The minimum direct gaps of selected crystals of three elements, as calculated

For 14 crystals of three elements, we report the minimum direct gaps as obtained from calculations with rev-vdW-DF2, run in VASP. The geometries come from an earlier relaxation with PBEsol and were kept as they were for the present calculations. The column with the mean atomic mass is taken from the formula of each crystal rather than from the calculations.

```
crystal,mean atomic mass (u),minimum direct gap (eV)
HfSiO4 (C2/m),45.1,4.837
TaAlO4 (C2/c),45.3,3.327
HfTiO4 (P2_12_12),48.4,2.695
YAl2N3 (Cmc2_1),30.8,2.449
Sc2GaN3 (P-3m1),33.6,1.990
Cd3Br4F2 (I4/mmm),77.2,1.775
Nb4Ag2O11 (C2/m),44.9,1.642
Hf3Ge3N8 (P-6),61.8,1.566
ZrSiC2 (P3m1),35.8,1.160
TiSiC2 (P3m1),25.0,1.118
CsCuO (Cmcm),70.8,1.112
ZrMoO5 (I4mm),38.2,0.900
ScGaN2 (P-6m2),35.7,0.421
Pb2SeS (R-3m),131.4,0.234
```

No clear trend connects the mean atomic mass with the minimum direct gap here.